## Calculated band gaps of crystals that contain sulfur

The table lists the band gaps of 10 crystals that contain sulfur, calculated with rev-vdW-DF2 in CP2K 2026.2. Relaxed structures from PBEsol served as input for the calculations reported here. The column for the mean atomic mass is derived from the chemical formula of each crystal.

```
crystal             mean atomic mass (u)  band gap (eV)
CsCSN (Pnma)                          48           4.43
Mg2Pb2SeS3 (P3m1)                     80           1.52
Pb6Te3Se2S (C2/m)                    151           0.38
Mg2Cd3SeS4 (Imm2)                     59           0.37
Hg2Pb2SeS3 (P3m1)                    124           0.28
Cd5TeSe2S2 (Imm2)                     91           0.24
Mg2Sn3SeS4 (Imm2)                     61           0.15
TaInSe2S2 (P2_1/c)                    86           0.00
Zn5Hg2Te6S (R3m)                     109           0.00
V2SeS (C2/m)                          53           0.00
```

No clear relation between the band gap and the mean atomic mass is seen in this table.